Here you find 16 crystals that contain aluminium with their density, mean nearest-neighbour distance and formation energy, each calculated with PBE in VASP.

```
crystal	density (g/cm³)	mean nearest-neighbour distance (Å)	formation energy (eV/atom)
Al5CuAg (P-6m2)	4.553	2.74	-0.02
Al2GaIn2Sb5 (Cm)	4.913	2.73	-0.14
AlGaIn2Sb3As (Pm)	5.061	2.67	-0.16
AlIn2Sb2As (P3m1)	4.974	2.67	-0.17
Ta12AlAgPt2 (P2/m)	15.883	2.66	-0.19
AlIn2SbP2 (I-4m2)	4.479	2.56	-0.24
InAlN2 (I4_1/amd)	6.479	2.06	-0.28
AlIn4As5 (Cm)	5.032	2.62	-0.28
AlGa3As3N (Cm)	4.955	2.18	-0.29
Al4In4SbAs7 (Pm)	4.637	2.55	-0.31
Al3In3Ni4 (P2/m)	6.803	2.48	-0.36
AlGa3P4 (P3m1)	3.584	2.38	-0.47
Al5AsP4 (Imm2)	2.594	2.39	-0.60
TiAlNiIr (P4mm)	9.854	2.58	-0.72
Al2InN3 (Imm2)	4.783	1.94	-0.86
La3Ti2AlO9 (P-3m1)	6.324	2.09	-3.21
```

Of all entries, Al5CuAg shows the highest formation energy (-0.02 eV/atom) and La3Ti2AlO9 the lowest (-3.21 eV/atom). You can see a tendency for the mean nearest-neighbour distance to be larger where the formation energy is higher. The tendency breaks for InAlN2 and TiAlNiIr. With -0.28 eV/atom against -0.72 eV/atom, the formation energy of InAlN2 is higher, yet its mean nearest-neighbour distance (2.06 Å) is smaller than that of TiAlNiIr (2.58 Å).